# Calculated density, effective electron mass, formation energy and volume per atom for crystals of three elements

The table gives density, effective electron mass, formation energy and volume per atom of 14 crystals of three elements. These are calculated values, obtained with PBEsol in SIESTA 5.4.2.

```
crystal   structure  density (g/cm³)  electron mass (mₑ)  formation energy (eV/atom)  volume per atom (Å³)
SrAg2Se2      P-3m1            6.327                0.09                      -0.923                  24.2
Zn2SeS         P3m1            4.699                0.14                      -0.693                  21.4
CdZnS2       P6_3mc            4.509                0.15                      -0.671                  22.3
Lu2ZnS4      spinel            5.831                0.19                      -1.701                  22.1
ScInN2     I4_1/amd            6.471                0.20                      -1.113                  12.0
MgZn3O4          Cm            4.982                0.21                      -1.855                  11.9
MgZnSe2        R-3m            5.224                0.21                      -0.850                  19.7
K4ZnAs2        R-3m            2.474                0.22                      -0.459                  35.6
Mg2TeSe      P4/mmm            4.501                0.22                      -1.036                  23.5
Al6PN5         P31m            3.078                0.29                      -1.362                  11.8
ScInO3          R3c            5.632                0.39                      -2.641                  12.3
Y3AlO6           R3            5.179                0.55                      -3.519                  12.5
Zr3GeO8        P2/m            5.462                0.57                      -3.005                  12.0
ScAlO3       I4/mcm            4.253                1.18                      -3.280                   9.4
```

The effective electron mass ranges from 0.09 mₑ for SrAg2Se2 to 1.18 mₑ for ScAlO3. Crystals with a larger effective electron mass mostly have a lower formation energy. K4ZnAs2 and Lu2ZnS4 do not fit. With 0.22 mₑ against 0.19 mₑ, K4ZnAs2 has the larger effective electron mass. Its formation energy, -0.459 eV/atom, is nonetheless higher than that of Lu2ZnS4, -1.701 eV/atom.